Data set: crystals that contain ruthenium and their net spin moment per atom and formation energy

Below are 13 crystals that contain ruthenium. Their net spin moment per atom and formation energy were computed at the PBE+U level with VASP 6.6.1. The mean atomic masses require no calculation. They are taken from the formulas.

| crystal | structure | net moment per atom (μB) | formation energy (eV/atom) | mean atomic mass (u) |
|---|---|---|---|---|
| LiNiRuO4 | P2_1 | 0.0 | -1.53 | 32.96 |
| Sr5Co2RuO10 | I4/mmm | 0.1 | -2.25 | 45.39 |
| LiGd2RuO6 | P2_1/c | 0.0 | -2.85 | 51.85 |
| Sr2GdRuO6 | P2_1/c | 0.0 | -2.84 | 52.96 |
| GdRu4B4 | P4_2/n | 0.8 | -0.46 | 67.20 |
| Gd2Ru3Si5 | Ibam | 0.0 | -0.81 | 75.81 |
| LaGd2Ru8C6 | Fmmm | 0.8 | -0.04 | 78.47 |
| Gd3Ru8C6 | Fmmm | 1.3 | -0.04 | 79.55 |
| EuRu4P2 | P4_2/mnm | 1.0 | -0.53 | 88.31 |
| Eu2RhRuGe2 | Pmc2_1 | 2.4 | -0.50 | 108.86 |
| GdRu4Sb12 | Im-3 | 0.4 | -0.28 | 118.98 |
| Gd2Ru3Sn9 | Cmcm | 1.1 | -0.21 | 120.44 |
| Gd3Rh4Ru | Cmcm | 2.6 | -0.41 | 123.06 |

Of the crystals in the table, 4 contain oxygen. Their average net spin moment per atom is 0.0 μB. For the remaining crystals the average is 1.2 μB. There is a general trend between the mean atomic mass and the net spin moment per atom. It is not strict, but a higher mean atomic mass mostly means a larger net spin moment per atom. An exception to the trend: GdRu4Sb12 has a higher mean atomic mass than Gd3Ru8C6 (118.98 u against 79.55 u), but a smaller net spin moment per atom (0.4 μB against 1.3 μB). We find the same kind of exception for Gd2Ru3Si5 and Sr5Co2RuO10. Here Gd2Ru3Si5 has the higher mean atomic mass, 75.81 u compared with 45.39 u. Its net spin moment per atom should then follow the tendency. Instead, the net spin moment per atom of Gd2Ru3Si5 is smaller, at 0.0 μB compared with 0.1 μB for Sr5Co2RuO10.